All entries in the table come from PET-OMAD-S calculations in UPET and give the mean nearest-neighbour distance and surface energy of 11 films with (11-20) faces.

| crystal | crystal structure | film | mean nearest-neighbour distance (Å) | surface energy (J/m²) |
|---|---|---|---|---|
| PdPtTe2(11-20) | P-3m1 | 10.5 Å | 2.70 | 0.60 |
| Zn4HgTe5(11-20) | R3m | 6.5 Å | 2.61 | 0.28 |
| ScTlS2(11-20) | P6_3/mmc | 3.8 Å | 2.60 | 0.44 |
| In2AsP(11-20) | R3m | 6.4 Å | 2.56 | 0.63 |
| GaCdSbSe(11-20) | R3m | 15.1 Å | 2.54 | 0.40 |
| Al2SbAs(11-20) | R3m | 12.7 Å | 2.50 | 0.61 |
| MgCdS2(11-20) | P3m1 | 8.2 Å | 2.42 | 0.47 |
| Mg3ZnS4(11-20) | R-3m | 9.1 Å | 2.42 | 0.90 |
| Ga2In2AsP3(11-20) | R3m | 6.1 Å | 2.41 | 0.68 |
| ScGaO3(11-20) | R3c | 7.7 Å | 1.90 | 1.33 |
| SiPbC2(11-20) | R3m | 3.4 Å | 1.87 | 1.16 |

The surface energy is usually lower where the mean nearest-neighbour distance is larger. Compared with GaCdSbSe(11-20), PdPtTe2(11-20) has a larger mean nearest-neighbour distance (2.70 Å versus 2.54 Å) and yet a higher surface energy (0.60 J/m² versus 0.40 J/m²).